Below are 8 sheets that contain gallium. For each one the table gives the electron affinity and ionisation energy, as calculated with HSE06 in VASP 6.6.1. The structures used here had been relaxed beforehand with a different method, PBE.

```
crystal     electron affinity (eV)  ionisation energy (eV)
AlGa5Te5Se                   3.592                   5.698
GaP                          3.572                   5.806
Ga3TeS2                      3.667                   6.196
LiGaBr4                      4.585                   7.870
Ga2In2TeS3                   4.077                   6.028
GaInTe2                      3.818                   5.756
GaCl3                        3.654                   8.991
GaSbTe2Se                    4.174                   5.447
```

For these crystals, electron affinity and ionisation energy do not follow each other in any clear way.